### Density and mean nearest-neighbour distance for a set of crystals of space group P4/mmm

This table gives the density and mean nearest-neighbour distance of 6 crystals of space group P4/mmm. The figures were calculated, using PBEsol within ABINIT.

| crystal | density (g/cm³) | mean nearest-neighbour distance (Å) |
|---|---|---|
| Ag2IBr | 7.009 | 2.90 |
| InAs | 6.840 | 2.83 |
| ZnAg | 9.496 | 2.70 |
| SrZr2SnO6 | 5.723 | 2.23 |
| Sc2BiIO4 | 5.383 | 2.20 |
| Sc2BiClO4 | 4.743 | 2.15 |

As a general trend, a crystal with a larger mean nearest-neighbour distance tends to have a higher density too. Compare Ag2IBr with ZnAg. The mean nearest-neighbour distance is 2.90 Å for Ag2IBr and 2.70 Å for ZnAg, so Ag2IBr has the larger mean nearest-neighbour distance, but its density is lower: 7.009 g/cm³ against 9.496 g/cm³. Averaged over the 3 crystals that contain oxygen, the density is 5.283 g/cm³. For the remaining crystals it is 7.782 g/cm³. The density ranges from 4.743 g/cm³ for Sc2BiClO4 up to 9.496 g/cm³ for ZnAg.